The table lists the ionisation energy, band gap and electron affinity of 8 films that contain tin. All values were calculated with PBE+D3 in VASP. All calculations start from structures that PBEsol had already relaxed.

| crystal | crystal structure | film | ionisation energy (eV) | band gap (eV) | electron affinity (eV) |
|---|---|---|---|---|---|
| GeSnO4(100) | Cmmm | 9.7 Å | 7.726 | 0.671 | 7.05 |
| SnS2(001) | Fd-3m | 7.8 Å | 5.965 | 1.079 | 4.89 |
| BeSnP2(110) | – | 10 Å, P at the surface | 5.225 | 0.462 | 4.76 |
| Be5Sn5As4P6(110) | – | 10 Å, As at the surface | 4.885 | 0.285 | 4.60 |
| GeSn(0001) | R-3m | 7.1 Å, H-capped | 4.595 | 0.155 | 4.44 |
| ZnSnTeC(11-20) | R3m | 7.6 Å | 4.778 | 0.465 | 4.31 |
| Be5Sn5Sb4P6(110) | – | 10 Å, Sb at the surface | 4.568 | 0.456 | 4.11 |
| SnC(110) | zinc blende | 5.3 Å, H-capped | 4.687 | 2.343 | 2.34 |

The electron affinity of GeSnO4(100) is the largest in this set, at 7.05 eV. At the other end, SnC(110) has an electron affinity of 2.34 eV. The ionisation energy generally increases with the electron affinity. This holds for most, though not necessarily all, of the crystals. GeSn(0001) and ZnSnTeC(11-20) run against this trend. GeSn(0001) has the larger electron affinity (4.44 eV against 4.31 eV). Yet its ionisation energy is lower, at 4.595 eV against 4.778 eV.